**Table of mean nearest-neighbour distance and density for crystals that contain cobalt**

What follows is a table of mean nearest-neighbour distance and density for 10 crystals that contain cobalt, computed with MACE-MPA-0 in MACE. Only the mean atomic mass is not a calculated value here. It is taken from the formula of each crystal.

\begin{tabular}{lrrrr}
\hline
crystal & structure & mean atomic mass (u) & mean nearest-neighbour distance (Å) & density (g/cm³) \\
\hline
CoSbO4 & I-4m2 & 40.78 & 2.00 & 5.4 \\
CoNiSi2 & Pmc2\_1 & 43.45 & 2.28 & 6.1 \\
Co2Ir & I4/mcm & 103.36 & 2.34 & 12.8 \\
Co2SiSn & Imm2 & 66.17 & 2.41 & 7.4 \\
Al6CoCu & P-6m2 & 35.55 & 2.45 & 4.0 \\
Hf4Co4Si7 & I4/mmm & 76.42 & 2.46 & 9.2 \\
VCo3 & Cu3Au type & 56.94 & 2.50 & 8.6 \\
FeCo3 & Cmmm & 58.16 & 2.51 & 8.6 \\
Co2NiRu & P4/mmm & 69.41 & 2.55 & 9.8 \\
ZnCoTe2 & R3m & 94.88 & 2.55 & 5.9 \\
\hline
\end{tabular}

There is a tendency for a higher mean atomic mass to go with a higher density. It is a tendency, not a strict rule. The tendency does not hold for ZnCoTe2 and VCo3. Although ZnCoTe2 has a higher mean atomic mass (94.88 u against 56.94 u), its density (5.9 g/cm³) is lower than that of VCo3 (8.6 g/cm³). ZnCoTe2 is less dense than VCo3 even with its heavier atoms. The whole explanation is volume: ZnCoTe2 has 26.6 Å³ per atom, VCo3 has 11.0 Å³. Density being mean atomic mass over volume per atom, the larger volume decides it. The density ranges from 4.0 g/cm³ for Al6CoCu up to 12.8 g/cm³ for Co2Ir.